## The density of states near the Fermi level, distance to the site's neighbours and change in volume per atom of point defects in crystals that contain barium

This table collects calculated density of states near the Fermi level, distance to the site's neighbours and change in volume per atom for 9 point defects in crystals that contain barium. The calculations were carried out in the unnamed plane-wave code with r2SCAN.

| crystal | crystal structure | defect | DOS within 0.4 eV of the Fermi level (states/eV per atom) | mean distance to neighbours (Å) | change in volume (%) |
|---|---|---|---|---|---|
| BaCo2Ge2 | I4/mmm | 10% Zn | 0.605 | 2.4325 | 1.6 |
| Ba10Al10InBi | Pmm2 | 5% Y | 0.462 | 3.9541 | -0.9 |
| BaCu2As2 | I4/mmm | Pd-doped, cell of 25 atoms | 0.454 | 2.4998 | 0.8 |
| BaMoO3 | cubic perovskite | 25% K | 0.366 | 2.8478 | -2.0 |
| BaPdSiGe2 | I4mm | As-doped, cell of 25 atoms | 0.340 | 2.6215 | 0.1 |
| BaCu6As2 | P4/mmm | 25% Ge | 0.325 | 2.4400 | 0.2 |
| BaSrTa2O6 | P4/mmm | N-doped, cell of 40 atoms | 0.227 | 1.9520 | 0.1 |
| Ba2Nb5O9 | P4/mmm | Sb-doped, cell of 32 atoms | 0.206 | 2.2944 | 3.8 |
| BaRu2O6 | P-31m | Co-doped, cell of 27 atoms | 0.176 | 1.8551 | -1.3 |

BaCo2Ge2 with 10% Zn comes out with the highest density of states near the Fermi level in the table, 0.605 states/eV per atom, whilst Co-doped BaRu2O6 has the lowest density of states near the Fermi level, 0.176 states/eV per atom. Crystals whose density of states near the Fermi level is higher mostly turn out to have a larger distance to the site's neighbours as well. One exception concerns BaCo2Ge2 with 10% Zn and BaMoO3 with 25% K. The density of states near the Fermi level is higher for BaCo2Ge2 with 10% Zn (0.605 states/eV per atom) than for BaMoO3 with 25% K (0.366 states/eV per atom), while the distance to the site's neighbours of BaCo2Ge2 with 10% Zn, at 2.4325 Å, is smaller than that of BaMoO3 with 25% K, at 2.8478 Å. Ba10Al10InBi with 5% Y (density of states near the Fermi level 0.462 states/eV per atom) and Pd-doped BaCu2As2 (density of states near the Fermi level 0.454 states/eV per atom) are nearly identical in density of states near the Fermi level but not in distance to the site's neighbours, which is 3.9541 Å and 2.4998 Å respectively. The 4 crystals that contain oxygen have a mean density of states near the Fermi level of 0.244 states/eV per atom, whereas the others have a mean of 0.437 states/eV per atom.